Crystals that contain boron and their minimum direct gaps

Calculations with PBE in FLEUR gave the minimum direct gaps of 13 crystals that contain boron. The table shows the results. The crystal structures had been relaxed with PBEsol before these calculations. Unlike the other columns, the mean atomic mass is not computed. It is fixed by the formula.

| crystal | minimum direct gap (eV) | mean atomic mass (u) |
|---|---|---|
| BN (rock salt) | 5.879 | 12.4 |
| AlBN2 (R3m) | 3.927 | 16.5 |
| B4C3 (R-3m) | 2.250 | 11.3 |
| ScB3N4 (P3m1) | 1.933 | 16.7 |
| B3PN2 (I-4m2) | 1.589 | 15.2 |
| AlBSbAs (R3m) | 1.180 | 58.6 |
| B2PN (P3m1) | 0.936 | 16.7 |
| B2Te5 (I4/m) | 0.929 | 94.2 |
| InBN2 (R-3m) | 0.747 | 38.4 |
| B2SbP (P-4m2) | 0.692 | 43.6 |
| GaBPN (P3m1) | 0.519 | 31.4 |
| In2BP3 (I-4m2) | 0.334 | 55.6 |
| Ga2InB2As5 (I-4m2) | 0.257 | 65.0 |

The smallest minimum direct gap belongs to Ga2InB2As5 (0.257 eV). The largest belongs to BN (5.879 eV). Crystals with a higher mean atomic mass mostly have a smaller minimum direct gap. An exception is AlBSbAs. Its mean atomic mass of 58.6 u is higher than the 31.4 u of GaBPN. Its minimum direct gap of 1.180 eV is larger than the 0.519 eV of GaBPN. The mean minimum direct gap is 0.446 eV for the 3 crystals that contain indium. It is 1.983 eV for the remaining ones.